## The densities of states near the Fermi level of crystals that contain molybdenum

The following table gives calculated values for 8 crystals that contain molybdenum: the densities of states near the Fermi level, obtained with vdW-DF3-opt1 in Quantum ESPRESSO. Before these calculations, the structures had been relaxed with r2SCAN. The mean atomic mass is not a result of the calculations. It follows directly from the chemical formula.

```
crystal            mean atomic mass (u)  DOS within 0.2 eV of the Fermi level (states/eV per atom)
Ti3Mo5 (Im-3m)                       78                                                        1.3
Ta3Mo5 (Im-3m)                      128                                                        0.5
TiMo8 (I4/mmm)                       91                                                        0.6
MoAs (Pnma)                          85                                                        0.6
W3Mo5 (Im-3m)                       129                                                        0.6
Ta5CoMo4 (P4/mmm)                   135                                                        0.7
V3Mo5 (Im-3m)                        79                                                        0.5
Pd4Mo (R-3m)                        104                                                        1.2
```

Sorting the crystals by density of states near the Fermi level leaves the mean atomic mass without any clear order, so the two appear unrelated in this set.